Calculated minimum direct gap, electron affinity and ionisation energy for films that contain sulfur

Below are the minimum direct gap, electron affinity and ionisation energy of 6 films that contain sulfur, all computed with BLYP using SIESTA 5.4.2. The geometries used here were relaxed with PBEsol beforehand.

| crystal | crystal structure | film | minimum direct gap (eV) | electron affinity (eV) | ionisation energy (eV) |
|---|---|---|---|---|---|
| Y3Al3S2O7(11-20) | – | 8 Å, S at the surface | 3.2 | 3.93 | 7.031 |
| MgCdSeS(11-20) | P3m1 | 4.2 Å | 3.0 | 3.08 | 6.071 |
| Na4Ag2S3(111) | – | 11 Å, Ag at the surface | 0.9 | 4.11 | 4.988 |
| Na4Li2S3(111) | – | 11 Å, Li at the surface | 2.9 | 1.77 | 4.697 |
| Na2S(111) | – | 11 Å, Na at the surface | 2.7 | 0.83 | 3.489 |
| KCu3S2(100) | C2/m | 19.8 Å | 0.6 | 2.46 | 3.045 |

Y3Al3S2O7(11-20) has the largest minimum direct gap in the table, 3.2 eV, and KCu3S2(100) the smallest minimum direct gap, 0.6 eV. A higher ionisation energy tends to go with a larger minimum direct gap. Not all crystals follow this. Na4Ag2S3(111) has a higher ionisation energy than Na4Li2S3(111) (4.988 eV against 4.697 eV) but a smaller minimum direct gap (0.9 eV against 2.9 eV).